# Computed values for crystals that contain copper: maximum zone-centre phonon frequency without LO shift and Young's modulus

Below, the maximum zone-centre phonon frequency without LO shift and Young's modulus of 10 crystals that contain copper are shown. These values were obtained from MEAM calculations in LAMMPS.

```
crystal,"max. phonon at Γ, no LO shift (cm⁻¹)",Young's modulus (GPa)
Cu4Pd (I4/m),210,136.6
Cu2Pd5 (C2/m),210,121.9
Cu3Pt2 (R-3m),210,151.6
Co2Cu (I4/mmm),226,197.0
CoCu (R-3m),231,180.6
CoCu3 (Cmmm),232,159.8
CoCu3 (Pmmm),237,156.2
Co2Cu (P-3m1),246,188.0
Ni2Cu3 (C2/m),258,175.4
Co7Cu (C2/m),259,210.8
```

At the top of the range in Young's modulus stands Co7Cu, with 210.8 GPa. At the bottom stands Cu2Pd5, with 121.9 GPa. When the crystals are compared, a higher maximum zone-centre phonon frequency without LO shift is usually matched by a higher Young's modulus.

One exception is CoCu3 (Pmmm) compared with Co2Cu (I4/mmm): CoCu3 (Pmmm) has the higher maximum zone-centre phonon frequency without LO shift of the two (237 cm⁻¹ against 226 cm⁻¹), yet its Young's modulus is lower (156.2 GPa against 197.0 GPa). Of these crystals, 6 contain cobalt. Their mean Young's modulus is 182.1 GPa. For the others, it is 146.4 GPa.